Log entry, crystals of three elements: effective electron mass and minimum direct gap

Below are calculated effective electron mass and minimum direct gap for 15 crystals of three elements. The method throughout is r2SCAN, and the code is VASP 6.6.1. Before these calculations, all structures had been relaxed with PBE. Unlike the other columns, the mean atomic mass is simply worked out from the formula.

\begin{tabular}{lrrrr}
\hline
crystal & structure & electron mass (mₑ) & minimum direct gap (eV) & mean atomic mass (u) \\
\hline
SnPTe3 & P2\_1/c & 0.4 & 0.77 & 106.50 \\
CsAgO & I4/mmm & 0.5 & 1.79 & 85.59 \\
ScTaO4 & I4\_1md & 1.0 & 3.89 & 48.32 \\
LuGa3O6 & Cm & 0.3 & 2.91 & 48.01 \\
Zr3GeO8 & Amm2 & 0.8 & 3.08 & 39.52 \\
AlInO3 & R32 & 0.3 & 3.24 & 37.96 \\
Si14GeSn & Amm2 & 0.3 & 0.83 & 36.53 \\
Ti2SnO6 & C222 & 1.6 & 3.91 & 34.49 \\
Mg5SeS4 & R3m & 0.3 & 3.29 & 32.87 \\
Mg2Zn3O5 & R-3m & 0.3 & 2.28 & 32.47 \\
Li3SbO4 & Pmn2\_1 & 0.6 & 3.28 & 25.82 \\
Na3NbO8 & I-42m & 2.6 & 3.27 & 24.16 \\
AlPO4 & P3\_121 & 0.5 & 6.36 & 20.33 \\
MgSiO3 & R3c & 0.4 & 5.97 & 20.08 \\
AlNO4 & P3\_121 & 0.6 & 6.11 & 17.50 \\
\hline
\end{tabular}

The minimum direct gap ranges from 0.77 eV for SnPTe3 up to 6.36 eV for AlPO4. Where the mean atomic mass is higher, the minimum direct gap is usually smaller. Take ScTaO4 (mean atomic mass 48.32 u, minimum direct gap 3.89 eV) and Mg2Zn3O5 (mean atomic mass 32.47 u, minimum direct gap 2.28 eV). The first has the higher mean atomic mass, but its minimum direct gap is larger, which goes against the trend. We see the same kind of break with Ti2SnO6 and Na3NbO8 too. For mean atomic mass, Ti2SnO6 has 34.49 u and Na3NbO8 has 24.16 u, so the mean atomic mass of Ti2SnO6 is higher. For minimum direct gap, however, Ti2SnO6 has 3.91 eV and Na3NbO8 has 3.27 eV, which means the minimum direct gap of Ti2SnO6 is larger. Split the table in two: the 3 crystals that contain aluminium average 5.24 eV in minimum direct gap, and the rest average 2.94 eV.